Calculations with LAK, run in VASP, supply the band gaps of the 10 crystals that contain tin in the table. A prior relaxation with PBEsol supplies the crystal structures for these calculations. The calculations play no part in the mean atomic mass, which the formula already gives.

```
crystal             band gap (eV)  mean atomic mass (u)
Ru6GeSn (R-3m)               0.00                 99.72
Si3Ge2SnC2 (Cm)              0.00                 46.53
Fe2SiSn (P-6m2)              0.00                 64.62
SiSnC (C2/m)                 0.00                 52.94
GaFe4Os2Sn (Amm2)            0.00                 99.03
La2NiSnO6 (P4/mmm)           0.36                 55.12
Si5Sn3 (R3m)                 0.42                 62.07
Si5SnC6 (Pm)                 1.60                 27.60
SiGeSn2O8 (Cmmm)             2.47                 38.84
SiGe2SnO8 (P3)               3.59                 35.00
```

The mean atomic mass and the band gap mostly move in opposite directions in this table. Si5Sn3 and Si3Ge2SnC2 run against this trend: Si5Sn3 has the higher mean atomic mass (62.07 u against 46.53 u), yet its band gap is larger, 0.42 eV against 0.00 eV. Of the crystals in the table, 3 contain oxygen. Their mean band gap is 2.14 eV, against 0.29 eV for the remainder.